Each of the 7 films with (110) faces below appears with its ionisation energy and band gap, computed with PBE in SIESTA. The crystal structures were relaxed with LDA before these calculations.

```
crystal         crystal structure             film  ionisation energy (eV)  band gap (eV)
Sb4Te5Se(110)                C2/m           14.2 Å                    4.62            0.2
ScInN2(110)                P4/mmm            9.0 Å                    3.63            0.3
LuYN2(110)                 P4/mmm            4.7 Å                    2.44            0.4
ZnTe(110)             zinc blende           12.7 Å                    5.02            2.2
SiC(110)              zinc blende  4.6 Å, H-capped                    5.28            2.7
SiO2(110)                     I-4           18.5 Å                    7.87            4.0
Cs2NaScF6(110)              Fm-3m            9.1 Å                    7.41            6.3
```

The ionisation energy ranges from 2.44 eV for LuYN2(110) to 7.87 eV for SiO2(110). Where the ionisation energy is higher, the band gap is in most cases larger too. One case against the tendency: Sb4Te5Se(110), with a higher ionisation energy than LuYN2(110) (4.62 eV against 2.44 eV), has a band gap of 0.2 eV, which is smaller than the 0.4 eV of LuYN2(110).